Table of crystals of space group P-3m1: volume per atom and density

Below, the volume per atom and density of 8 crystals of space group P-3m1 are shown. These values were obtained from rigid-ion Morse calculations in LAMMPS. No calculation gives the mean atomic mass. It is read from the formula.

| crystal | volume per atom (Å³) | density (g/cm³) | mean atomic mass (u) |
|---|---|---|---|
| Ca2Li2Mg2O5 | 10.638 | 3.2 | 20.24 |
| Ca3ZrTi2O9 | 12.255 | 4.1 | 30.08 |
| BaSr2Ti3O9 | 12.328 | 5.4 | 40.01 |
| Sr3ZrTi2O9 | 12.795 | 5.1 | 39.59 |
| Ba3ZrTi2O9 | 13.419 | 6.1 | 49.53 |
| Ba2CaSn3O9 | 13.684 | 6.6 | 54.32 |
| Ba3Zr2TiO9 | 14.061 | 6.2 | 52.42 |
| BaSr2MgGe2O8 | 14.436 | 5.0 | 43.58 |

On the whole, the mean atomic mass is higher in crystals whose density is higher. The trend is not without exceptions. One exception is BaSr2Ti3O9 compared with BaSr2MgGe2O8: BaSr2Ti3O9 has the higher density of the two (5.4 g/cm³ against 5.0 g/cm³), yet its mean atomic mass is lower (40.01 u against 43.58 u). Heavier atoms are found in BaSr2MgGe2O8 than in BaSr2Ti3O9. Even so, BaSr2MgGe2O8 is less dense. Density is the mean atomic mass divided by the volume per atom, and the volume per atom of BaSr2MgGe2O8 is 14.436 Å³, against 12.328 Å³ for BaSr2Ti3O9. The larger volume is the reason.